Computed formation energy and volume per atom for crystals that contain silicon

Calculations with r2SCAN, carried out in the unnamed code, provided the formation energy and volume per atom of the 10 crystals that contain silicon given in the table. The column for the mean atomic mass contains no calculated results, since this quantity is determined by the formula.

| crystal | structure | formation energy (eV/atom) | mean atomic mass (u) | volume per atom (Å³) |
|---|---|---|---|---|
| ZrSiGe2O8 | P2/m | −2.3867 | 32.7 | 9.912 |
| ZrTiSi4 | F222 | −0.4910 | 41.9 | 15.362 |
| HfTaSi | Fmmm | −0.6956 | 129.2 | 17.056 |
| FeCoSi4 | R-3m | −0.2420 | 37.9 | 12.616 |
| Au2HgSiSe4 | I-42m | −0.1597 | 117.3 | 25.501 |
| SrSi | Cmcm | −0.5505 | 57.9 | 27.686 |
| ZnSiO3 | Pbcm | −2.4438 | 28.3 | 13.925 |
| FeCuSi4 | R-3m | −0.0317 | 38.6 | 13.272 |
| Pt8Si5Ge3 | Pm | −0.6057 | 119.9 | 15.602 |
| YAlSi2O7 | C2 | −3.2981 | 25.8 | 10.919 |

Of the crystals listed, SrSi has the largest volume per atom (27.686 Å³) and ZrSiGe2O8 the smallest volume per atom (9.912 Å³). Where the mean atomic mass is higher, the volume per atom is mostly larger too. One deviation from the trend is found when HfTaSi is compared with SrSi: with a higher mean atomic mass (129.2 u against 57.9 u), HfTaSi nevertheless has a volume per atom that is smaller (17.056 Å³ against 27.686 Å³). The tendency is also not followed by FeCoSi4 and ZnSiO3. A higher mean atomic mass is computed for FeCoSi4 (37.9 u) than for ZnSiO3 (28.3 u), whereas the volume per atom of FeCoSi4, 12.616 Å³, is smaller than that of ZnSiO3, 13.925 Å³. The 3 crystals that contain oxygen have a mean volume per atom of 11.585 Å³, whereas the mean for the remaining crystals is 18.156 Å³.